Calculated elastic constant C11, maximum zone-centre phonon frequency without LO shift and transverse speed of sound for crystals of space group P4/mmm

The table lists 13 crystals of space group P4/mmm with their elastic constant C11, maximum zone-centre phonon frequency without LO shift and transverse speed of sound. I calculated all values with MACE-MPA-0 in MACE.

```
crystal     C11 (GPa)  max. phonon at Γ, no LO shift (cm⁻¹)  transverse speed of sound (km/s)
SrTiAl2O6         326                                   875                               4.7
YTiAl2O6          390                                   854                               4.7
CsKNb2O6          291                                   758                               4.3
Re2MoO9           550                                   716                               4.3
La3Al2CoO9        287                                   633                               3.9
YGaN2             310                                   518                               3.8
Ni2Si5            164                                   436                               3.5
Al4CuIr           220                                   350                               3.0
Ba3HfPb2O9        221                                   651                               2.9
TiNi2W            292                                   187                               2.5
Ti2NiMo           223                                   277                               2.5
Y3Zn2Ag            91                                   131                               2.3
TiAg3             128                                   190                               1.7
```

As a rule, the transverse speed of sound is higher where the maximum zone-centre phonon frequency without LO shift is higher, with some exceptions. I note an exception in Ba3HfPb2O9 and YGaN2. The maximum zone-centre phonon frequency without LO shift is 651 cm⁻¹ for Ba3HfPb2O9 and 518 cm⁻¹ for YGaN2, and the transverse speed of sound is 2.9 km/s and 3.8 km/s, so the transverse speed of sound of Ba3HfPb2O9 is lower. Averaged over the 6 crystals that contain oxygen, the maximum zone-centre phonon frequency without LO shift is 748 cm⁻¹, against 298 cm⁻¹ for the rest.